Computed effective electron mass and minimum direct gap of some crystals that contain oxygen

Calculations with revPBE in GPAW 26.7.0 give the effective electron mass and minimum direct gap of the 16 crystals that contain oxygen collected in the table. The crystal structures had been relaxed beforehand with another method, PBEsol. The mean atomic mass needs no calculation of this kind, since it follows from the formula alone.

```
crystal,structure,electron mass (mₑ),minimum direct gap (eV),mean atomic mass (u)
Zn2GeSnO6,R3,0.2,1.395,41.81
TiSiSn2O8,I-4m2,0.4,2.078,36.78
SiCO4,F-43m,1.1,6.344,17.35
Hf2TiSiO8,I-4m2,1.6,3.697,46.74
Ba4ZrTiSn2O12,I4/mmm,0.3,2.289,55.89
ScAlO3,R3c,3.2,4.905,23.99
Sc3BiO6,R3,1.3,3.098,43.98
Cd2GeSnO6,R3,0.2,0.848,51.22
LaScO3,P3m1,1.1,3.880,46.37
Mg3Hf2O7,Cmc2_1,0.4,4.719,45.16
Al2GaInO6,Cm,0.3,3.140,33.45
TiSiO4,F-43m,3.7,4.224,23.32
ZrSO,P2_13,1.0,3.144,46.43
ZrSnPb2O6,Pmm2,0.5,2.300,72.03
AlBiO3,R3m,0.3,2.966,56.79
SiSn3O8,R-3,0.2,1.484,42.68
```

Among the crystals listed, 6 contain tin. Their effective electron mass averages 0.3 mₑ, compared with 1.4 mₑ for the others. As a rule, though not always, the crystals whose effective electron mass is larger are also those whose minimum direct gap is larger. Compare Sc3BiO6 with Mg3Hf2O7. The effective electron mass of Sc3BiO6 is 1.3 mₑ, that of Mg3Hf2O7 0.4 mₑ, and yet the minimum direct gap of Sc3BiO6 (3.098 eV) is smaller than that of Mg3Hf2O7 (4.719 eV).

Whether all of these crystals can be made is not something calculations of this sort can settle. Some of them exist only on paper.